Calculated surface energy and mean nearest-neighbour distance, films that contain indium

10 films that contain indium, each with its surface energy and mean nearest-neighbour distance. The numbers come from my CHGNet 0.3.0 calculations in the chgnet package.

| crystal | crystal structure | film | surface energy (J/m²) | mean nearest-neighbour distance (Å) |
|---|---|---|---|---|
| Sc4AlInN6(010) | C2/m | 4.7 Å | 1.513 | 2.1179 |
| InAlN2(11-20) | R3m | 9.9 Å | 0.801 | 1.9364 |
| AlGaIn2N4(11-20) | P3m1 | 6.7 Å | 0.754 | 1.9385 |
| AlIn3N4(11-20) | P3m1 | 6.9 Å | 0.709 | 2.0269 |
| InN(10-10) | wurtzite | 9.2 Å | 0.653 | 2.1373 |
| ScInN2(110) | P4/mmm | 9.1 Å | 0.280 | 2.2048 |
| Al2InSb3(11-20) | P3m1 | 6.7 Å | 0.255 | 2.6721 |
| In3AsP2(100) | Imm2 | 8.4 Å | 0.169 | 2.5340 |
| GaIn4As5(100) | Imm2 | 8.6 Å | 0.159 | 2.5596 |
| AlIn2P3(10-10) | P-3m1 | 13.0 Å | 0.121 | 2.4728 |

Where the mean nearest-neighbour distance is larger, the surface energy is mostly lower. One exception: Al2InSb3(11-20) has a larger mean nearest-neighbour distance than AlIn2P3(10-10), 2.6721 Å against 2.4728 Å, but its surface energy is higher, 0.255 J/m² against 0.121 J/m².

A further case is Sc4AlInN6(010) and AlGaIn2N4(11-20). Sc4AlInN6(010) has a larger mean nearest-neighbour distance than AlGaIn2N4(11-20) (2.1179 Å vs. 1.9385 Å), while its surface energy is higher (1.513 J/m² vs. 0.754 J/m²). The surface energy ranges from 0.121 J/m² for AlIn2P3(10-10) to 1.513 J/m² for Sc4AlInN6(010).